The minimum optical phonon frequency, density, band gap and maximum zone-centre phonon frequency without LO shift of 6 crystals that contain tin follow, all computed in VASP 6.6.1 with r2SCAN+D3(BJ).

| crystal | min. optical phonon at Γ (cm⁻¹) | density (g/cm³) | band gap (eV) | max. phonon at Γ, no LO shift (cm⁻¹) |
|---|---|---|---|---|
| SnSb7 (R3m) | 45.28 | 6.7 | 0.00 | 149.2 |
| ZrSnSe4 (P-3m1) | 22.68 | 5.6 | 0.65 | 263.3 |
| HfSnSe4 (P-3m1) | 20.30 | 6.6 | 0.76 | 263.5 |
| SnS2 (P4_2/nmc) | 37.56 | 3.9 | 1.43 | 396.4 |
| SnS2 (Ibam) | 63.78 | 3.5 | 2.48 | 401.5 |
| SnO (P4/nmm) | 116.82 | 6.5 | 0.00 | 478.6 |

A larger band gap mostly comes with a lower density. Compare HfSnSe4 with ZrSnSe4: the band gap of HfSnSe4 is larger at 0.76 eV (against 0.65 eV), but its density of 6.6 g/cm³ is higher than the 5.6 g/cm³ of ZrSnSe4.